The table below covers 10 crystals of space group C2/m that contain oxygen. Its columns give the mean nearest-neighbour distance, effective hole mass and band gap. None of these values was measured. They come from PBE calculations in VASP.

```json
[
  {"crystal": "Pb6Te5O", "mean nearest-neighbour distance (Å)": 2.9527, "hole mass (mₑ)": 0.194, "band gap (eV)": 0.66},
  {"crystal": "Bi4PBrO4", "mean nearest-neighbour distance (Å)": 2.4168, "hole mass (mₑ)": 0.560, "band gap (eV)": 0.42},
  {"crystal": "Ca2SnTeO6", "mean nearest-neighbour distance (Å)": 2.1563, "hole mass (mₑ)": 1.100, "band gap (eV)": 1.34},
  {"crystal": "Li2ZrNiO4", "mean nearest-neighbour distance (Å)": 2.0584, "hole mass (mₑ)": 1.404, "band gap (eV)": 1.26},
  {"crystal": "Ge3SnO8", "mean nearest-neighbour distance (Å)": 1.9237, "hole mass (mₑ)": 1.425, "band gap (eV)": 0.88},
  {"crystal": "V2Zn2O7", "mean nearest-neighbour distance (Å)": 1.7700, "hole mass (mₑ)": 1.887, "band gap (eV)": 2.23},
  {"crystal": "LaY5Nb2O14", "mean nearest-neighbour distance (Å)": 2.1024, "hole mass (mₑ)": 1.962, "band gap (eV)": 2.94},
  {"crystal": "Hf3SiO8", "mean nearest-neighbour distance (Å)": 1.9262, "hole mass (mₑ)": 2.410, "band gap (eV)": 2.73},
  {"crystal": "Al2Ga2SnO8", "mean nearest-neighbour distance (Å)": 1.8892, "hole mass (mₑ)": 2.933, "band gap (eV)": 2.50},
  {"crystal": "Nb2Cu2O7", "mean nearest-neighbour distance (Å)": 1.8559, "hole mass (mₑ)": 3.174, "band gap (eV)": 0.77}
]
```

The mean nearest-neighbour distance and the effective hole mass mostly move in opposite directions here. Where the mean nearest-neighbour distance is larger, the effective hole mass is usually smaller. Compare LaY5Nb2O14 with Ge3SnO8. The mean nearest-neighbour distance is 2.1024 Å for LaY5Nb2O14 and 1.9237 Å for Ge3SnO8. By the tendency, you would expect the opposite of what we find: the effective hole mass of LaY5Nb2O14 is larger, 1.962 mₑ against 1.425 mₑ.

The mean nearest-neighbour distance spans a range from 1.7700 Å for V2Zn2O7 to 2.9527 Å for Pb6Te5O. A similar mean nearest-neighbour distance does not mean a similar effective hole mass. Ge3SnO8 and Al2Ga2SnO8 show this: 1.9237 Å and 1.8892 Å for the mean nearest-neighbour distance, but 1.425 mₑ and 2.933 mₑ for the effective hole mass. Keep in mind that PBE usually gives band gaps smaller than those measured.